## Calculation of band gaps for crystals that contain oxygen

Below, 6 crystals that contain oxygen are listed together with their band gaps, which were obtained from revPBE calculations in Quantum ESPRESSO. Before the values were calculated, the structures were relaxed with PBEsol. The mean atomic mass in the table is not a result of the calculations but follows from the formula.

```
crystal        structure  mean atomic mass (u)  band gap (eV)
HfSnO4             P-4m2                 60.20           2.04
Ba2CaGe4PbO12     I4/mmm                 50.22           0.00
MnCd2O4           I4/mmm                 49.11           0.00
HfTiO4           P-42_1m                 48.39           2.41
LaYAl2O6           I-42m                 37.78           3.78
TiO2              P3_121                 26.62           3.48
```

A tendency is seen for the mean atomic mass to fall as the band gap rises: a larger band gap mostly goes with a lower mean atomic mass. An exception is found in HfSnO4 and MnCd2O4: the band gap of HfSnO4 is larger (2.04 eV against 0.00 eV), yet its mean atomic mass is higher (60.20 u against 49.11 u).

Measured band gaps are usually larger than those calculated with revPBE.